# Computed minimum direct gaps across crystals of space group R-3

The table lists the minimum direct gaps of 7 crystals of space group R-3, calculated with HSE06@PBE in GPAW 26.7.0. The crystal structures were relaxed beforehand with PBEsol. The mean atomic mass is not a calculated result but follows from the formula.

```
crystal    mean atomic mass (u)  minimum direct gap (eV)
KAsF6                        29                    7.806
LiSbF6                       30                    7.507
MgZrB2O6                     23                    6.609
LaCd2SbO6                    58                    3.541
Na2WSnO6                     44                    4.888
AgNbO3                       50                    4.164
Ba2SrTeO6                    59                    5.394
```

Crystals with a larger minimum direct gap mostly have a lower mean atomic mass. Ba2SrTeO6 and AgNbO3 run against this tendency: Ba2SrTeO6 has the larger minimum direct gap (5.394 eV against 4.164 eV), yet its mean atomic mass is higher, 59 u against 50 u. At 7.806 eV, the minimum direct gap of KAsF6 is the largest in the set, and at 3.541 eV, that of LaCd2SbO6 is the smallest.